# Films that contain gallium: band gap, mean nearest-neighbour distance and electron affinity

Here we collect calculated band gap, mean nearest-neighbour distance and electron affinity for 12 films that contain gallium. The calculations used PBEsol and were run in Quantum ESPRESSO 7.5.

| crystal | crystal structure | film | band gap (eV) | mean nearest-neighbour distance (Å) | electron affinity (eV) |
|---|---|---|---|---|---|
| Y2AlGaN4(010) | Cm | 7.0 Å | 1.589 | 1.950 | 2.10 |
| MgScGaO4(11-20) | R3m | 6.6 Å | 3.271 | 1.924 | 2.66 |
| BaLiGaP2(100) | I-4m2 | 4.0 Å | 0.898 | 2.460 | 2.67 |
| Al5Ga3B2N10(11-20) | – | 8 Å, B at the surface | 2.223 | 1.726 | 3.13 |
| GaAlN2(11-20) | P3m1 | 6.3 Å | 2.259 | 1.844 | 3.65 |
| AlGaInP3(11-20) | P3m1 | 4.0 Å | 1.905 | 2.326 | 3.77 |
| VGaS4(110) | Cmcm | 16.9 Å | 0.615 | 2.158 | 3.82 |
| Ga2InAs2P(100) | I-4m2 | 4.0 Å | 1.138 | 2.388 | 3.87 |
| Al5Ga3In2N10(11-20) | – | 8 Å, In at the surface | 1.371 | 1.884 | 3.90 |
| AlGa2AsP2(010) | Cm | 7.8 Å | 1.092 | 2.351 | 4.27 |
| AlGaO3(11-20) | R3c | 7.3 Å | 2.285 | 1.848 | 4.79 |
| AlGa3As3P(010) | Cm | 6.0 Å | 0.196 | 2.398 | 4.99 |

BaLiGaP2(100) has the largest mean nearest-neighbour distance in the table (2.460 Å), and Al5Ga3B2N10(11-20) the smallest (1.726 Å). Crystals with a larger band gap mostly have a smaller mean nearest-neighbour distance, though this is a tendency and not a strict rule.

Compare MgScGaO4(11-20) with Al5Ga3B2N10(11-20). Although MgScGaO4(11-20) has the larger band gap (3.271 eV versus 2.223 eV), its mean nearest-neighbour distance of 1.924 Å is larger than the 1.726 Å of Al5Ga3B2N10(11-20). Ga2InAs2P(100) and VGaS4(110) do not follow the tendency either. Although the band gap of Ga2InAs2P(100) is larger (1.138 eV versus 0.615 eV), Ga2InAs2P(100) has a mean nearest-neighbour distance that is larger than that of VGaS4(110), 2.388 Å versus 2.158 Å.